Calculated values: volumes per atom of crystals that contain vanadium

Calculations with PBEsol in GPAW 26.7.0 supplied the volumes per atom of the 15 crystals that contain vanadium shown in the table. The mean atomic mass is determined by the formula and is independent of the calculations.

```json
[
  {"crystal": "TiVCrN3", "structure": "P3m1", "mean atomic mass (u)": 32, "volume per atom (Å³)": 8.78},
  {"crystal": "VCr2O6", "structure": "P4_2/mnm", "mean atomic mass (u)": 28, "volume per atom (Å³)": 9.50},
  {"crystal": "TaVWC3", "structure": "P3m1", "mean atomic mass (u)": 75, "volume per atom (Å³)": 10.05},
  {"crystal": "TiTa2VC4", "structure": "C2/m", "mean atomic mass (u)": 64, "volume per atom (Å³)": 10.21},
  {"crystal": "Ta3VC4", "structure": "R-3m", "mean atomic mass (u)": 80, "volume per atom (Å³)": 10.46},
  {"crystal": "VMnPN", "structure": "Cc", "mean atomic mass (u)": 38, "volume per atom (Å³)": 10.78},
  {"crystal": "VSiC2", "structure": "P6_3mc", "mean atomic mass (u)": 26, "volume per atom (Å³)": 10.93},
  {"crystal": "VCu3O4", "structure": "I-42m", "mean atomic mass (u)": 38, "volume per atom (Å³)": 11.39},
  {"crystal": "Ta6VSiC4", "structure": "P-6m2", "mean atomic mass (u)": 101, "volume per atom (Å³)": 12.84},
  {"crystal": "V4Pd5Pt3", "structure": "C2", "mean atomic mass (u)": 110, "volume per atom (Å³)": 14.01},
  {"crystal": "Ti2V2Si3Ge", "structure": "Fmm2", "mean atomic mass (u)": 44, "volume per atom (Å³)": 14.02},
  {"crystal": "VRh6Sb", "structure": "P4/mmm", "mean atomic mass (u)": 99, "volume per atom (Å³)": 14.18},
  {"crystal": "VPt3", "structure": "Cu3Au type", "mean atomic mass (u)": 159, "volume per atom (Å³)": 14.52},
  {"crystal": "HfVSiGe", "structure": "Pmm2", "mean atomic mass (u)": 83, "volume per atom (Å³)": 15.80},
  {"crystal": "V6Bi3Sb", "structure": "R3m", "mean atomic mass (u)": 105, "volume per atom (Å³)": 18.12}
]
```

A higher mean atomic mass tends to go with a larger volume per atom, although not in every case. Take TaVWC3 and VSiC2. The mean atomic mass of TaVWC3 is higher, 75 u against 26 u, but its volume per atom, 10.05 Å³, is smaller than that of VSiC2, 10.93 Å³. Whether all of these crystals can be prepared is not shown by such calculations, and several exist only in theory.